Mean nearest-neighbour distance, Debye temperature and maximum zone-centre phonon frequency without LO shift of crystals that contain nitrogen from calculation

For 10 crystals that contain nitrogen, the mean nearest-neighbour distance, Debye temperature and maximum zone-centre phonon frequency without LO shift were calculated with PET-OMat-S using UPET 0.3.1 and are given below.

| crystal | mean nearest-neighbour distance (Å) | elastic Debye temperature (K) | max. phonon at Γ, no LO shift (cm⁻¹) |
|---|---|---|---|
| Zr3CN2 (P6_3/mmc) | 2.3033 | 640.05 | 664.07 |
| ZrHfN2 (I4_1/amd) | 2.2533 | 519.33 | 486.62 |
| ZrHfN (Pm) | 2.2452 | 424.39 | 511.31 |
| YAlIn2N4 (C2/m) | 2.2277 | 516.30 | 605.50 |
| WMoN2 (Pmm2) | 2.1854 | 503.18 | 582.82 |
| TiTa3N2 (P3m1) | 2.1651 | 372.16 | 561.53 |
| Nb3AlC2N2 (Cm) | 2.1570 | 599.58 | 594.96 |
| Hf2Ti2VN5 (I4mm) | 2.1190 | 594.15 | 617.90 |
| ZrV2CN2 (Imm2) | 2.0699 | 695.11 | 652.33 |
| Fe3GeN (Cmcm) | 2.0105 | 423.10 | 580.36 |

In general, the maximum zone-centre phonon frequency without LO shift is higher where the Debye temperature is higher. ZrHfN2 does not follow this tendency: its Debye temperature is higher than that of Fe3GeN (519.33 K compared with 423.10 K), yet its maximum zone-centre phonon frequency without LO shift is lower (486.62 cm⁻¹ compared with 580.36 cm⁻¹). For ZrHfN2 and YAlIn2N4, the Debye temperature is 519.33 K and 516.30 K, nearly the same, whereas the maximum zone-centre phonon frequency without LO shift is 486.62 cm⁻¹ and 605.50 cm⁻¹. Among these crystals, the Debye temperature is highest for ZrV2CN2, at 695.11 K, and lowest for TiTa3N2, at 372.16 K. Of the crystals in the table, 3 contain carbon. Their mean Debye temperature is 644.91 K, while the others average 478.94 K.